### Calculated values: minimum optical phonon frequency, lattice parameter c and maximum zone-centre phonon frequency without LO shift of crystals of the NiAs type

Below are 9 crystals of the NiAs type with their minimum optical phonon frequency, lattice parameter c and maximum zone-centre phonon frequency without LO shift. The values come from calculations with SevenNet-0, run in SevenNet 0.13.0.

```json
[
  {"crystal": "FePd", "min. optical phonon at Γ (cm⁻¹)": 56.10, "c (Å)": 8.5415, "max. phonon at Γ, no LO shift (cm⁻¹)": 235.7},
  {"crystal": "CoCu", "min. optical phonon at Γ (cm⁻¹)": 72.23, "c (Å)": 8.4980, "max. phonon at Γ, no LO shift (cm⁻¹)": 248.4},
  {"crystal": "TaS", "min. optical phonon at Γ (cm⁻¹)": 94.83, "c (Å)": 6.7508, "max. phonon at Γ, no LO shift (cm⁻¹)": 332.7},
  {"crystal": "TiS", "min. optical phonon at Γ (cm⁻¹)": 176.22, "c (Å)": 6.4307, "max. phonon at Γ, no LO shift (cm⁻¹)": 391.0},
  {"crystal": "VS", "min. optical phonon at Γ (cm⁻¹)": 169.99, "c (Å)": 6.1418, "max. phonon at Γ, no LO shift (cm⁻¹)": 373.1},
  {"crystal": "PdTe", "min. optical phonon at Γ (cm⁻¹)": 49.37, "c (Å)": 5.9691, "max. phonon at Γ, no LO shift (cm⁻¹)": 101.5},
  {"crystal": "ZrN", "min. optical phonon at Γ (cm⁻¹)": 84.38, "c (Å)": 5.8216, "max. phonon at Γ, no LO shift (cm⁻¹)": 377.1},
  {"crystal": "CoS", "min. optical phonon at Γ (cm⁻¹)": -38.77, "c (Å)": 5.1716, "max. phonon at Γ, no LO shift (cm⁻¹)": 309.3},
  {"crystal": "NiAs", "min. optical phonon at Γ (cm⁻¹)": 78.02, "c (Å)": 5.0312, "max. phonon at Γ, no LO shift (cm⁻¹)": 199.0}
]
```

Most pairs of crystals follow one pattern. The one with the higher minimum optical phonon frequency also has the higher maximum zone-centre phonon frequency without LO shift. This does not hold for NiAs and CoS. NiAs has the higher minimum optical phonon frequency of the two, 78.02 cm⁻¹ against -38.77 cm⁻¹. Its maximum zone-centre phonon frequency without LO shift of 199.0 cm⁻¹ is lower than the 309.3 cm⁻¹ of CoS. Of these crystals, TiS has the highest minimum optical phonon frequency, at 176.22 cm⁻¹. CoS has the lowest minimum optical phonon frequency, at -38.77 cm⁻¹. The table lists imaginary frequencies as negative numbers. Where one appears, the structure is not stable in this form.